Computed maximum gap near the Fermi level, change in volume per atom and distance to the site's neighbours across point defects in crystals that contain selenium

This table holds calculated maximum gap near the Fermi level, change in volume per atom and distance to the site's neighbours for 8 point defects in crystals that contain selenium. The method was PBEsol, and the program was GPAW.

```
crystal     crystal structure                      defect  max. gap near the Fermi level (eV)  change in volume (%)  mean distance to neighbours (Å)
NaLiCu2Se2               P4mm                    12.5% Br                                 0.3                  15.2                           3.1536
Zn4Te3Se                 Amm2                    6.25% Ga                                 0.5                   1.2                           2.6924
Ga2CdSe4                  I-4  Ge-doped, cell of 35 atoms                                 1.0                   0.4                           2.5409
CdSe                 wurtzite                    12.5% Be                                 0.8                  -5.9                           2.3026
ZnCd3Se4                 P3m1  In-doped, cell of 32 atoms                                 0.4                   1.2                           2.6461
VTl3Se4                 I-43m                      25% As                                 0.2                  -6.4                           2.4275
K2CdSe2O6                R-3m  Al-doped, cell of 44 atoms                                 3.5                   0.2                           1.7030
ScInSe3              P6_3/mmc                    16.7% Cl                                 0.6                  -2.1                           2.4613
```

Top of the range in distance to the site's neighbours: NaLiCu2Se2 with 12.5% Br, 3.1536 Å. Bottom: Al-doped K2CdSe2O6, 1.7030 Å. A larger change in volume per atom usually goes with a larger distance to the site's neighbours in this table. Compare Al-doped K2CdSe2O6 and VTl3Se4 with 25% As. Al-doped K2CdSe2O6 has the larger change in volume per atom, 0.2 % against -6.4 %. Its distance to the site's neighbours, 1.7030 Å, is still smaller than the 2.4275 Å of VTl3Se4 with 25% As.